Below you'll find the density, lattice parameter c, effective hole mass and mean nearest-neighbour distance of 7 crystals of space group P-4m2. Everything was calculated in GPAW at the rSCAN level.

```
crystal  density (g/cm³)   c (Å)  hole mass (mₑ)  mean nearest-neighbour distance (Å)
GaBP2               3.74  5.1757            0.24                                2.118
Al2SbAs             4.00  5.9255            0.22                                2.536
B2SbP               4.97  4.9251            0.23                                2.072
YGaN2               5.28  4.8592            1.41                                2.078
ScTaO4              7.66  5.1733            1.26                                2.008
LaTaO4              8.50  5.7581            2.88                                2.159
LuTaO4             10.45  5.3205            1.45                                2.071
```

LuTaO4 has the highest density here, 10.45 g/cm³. At the other end is GaBP2, with 3.74 g/cm³. Roughly speaking, crystals with a larger effective hole mass tend to have a higher density too. It doesn't hold for GaBP2 compared with Al2SbAs. Its effective hole mass is larger (0.24 mₑ against 0.22 mₑ), yet its density, at 3.74 g/cm³, is lower than that of Al2SbAs, at 4.00 g/cm³. Take the 3 crystals that contain tantalum: mean density 8.87 g/cm³. The others: mean density 4.50 g/cm³.